Computed values for crystals of space group P4_2/mnm: density and mean nearest-neighbour distance

Using VASP with PBE, the density and mean nearest-neighbour distance were calculated for 19 crystals of space group P4_2/mnm, and the results are gathered in the table. The mean atomic mass is not a calculated result but follows directly from the chemical formula.

```
crystal   density (g/cm³)  mean atomic mass (u)  mean nearest-neighbour distance (Å)
MnF2                3.816                    31                                 2.12
CrF2                3.876                    30                                 1.98
Y3Al2               4.107                    64                                 3.01
TiO2                4.139                    27                                 1.96
CuH2                4.163                    22                                 1.65
FeF2                4.168                    31                                 2.00
MnO2                5.049                    29                                 1.89
ZrO2                5.212                    41                                 2.12
Nb2ZnSe6            5.600                    81                                 2.56
PdF2                5.661                    48                                 2.12
Nb2NiSe6            5.935                    80                                 2.45
Ga3Fe               6.827                    66                                 2.38
CoSn3               7.571                   104                                 2.65
In3Co               7.900                   101                                 2.63
In3Ru               7.994                   111                                 2.70
HgBi2O6             8.818                    79                                 2.17
PbO2                8.923                    80                                 2.21
HfO2                9.181                    70                                 2.10
Ta                 16.092                   181                                 2.74
```

Broadly, crystals with a larger mean nearest-neighbour distance also tend to have a higher mean atomic mass. Not every crystal follows this pattern. Compare Y3Al2 and Nb2ZnSe6, whose mean nearest-neighbour distance values are 3.01 Å and 2.56 Å, respectively. Although the mean nearest-neighbour distance of Y3Al2 is larger, its mean atomic mass (64 u) is lower than that of Nb2ZnSe6 (81 u). Moving one element down its group does not shift the mean nearest-neighbour distance the same way at every step, as the series TiO2 1.96 Å, ZrO2 2.12 Å, HfO2 2.10 Å shows. Compare In3Ru (mean nearest-neighbour distance 2.70 Å, mean atomic mass 111 u) with Ta (mean nearest-neighbour distance 2.74 Å, mean atomic mass 181 u): nearly equal in mean nearest-neighbour distance, yet clearly apart in mean atomic mass. At one end of the range sits Y3Al2, with a mean nearest-neighbour distance of 3.01 Å. At the other end is CuH2, with 1.65 Å.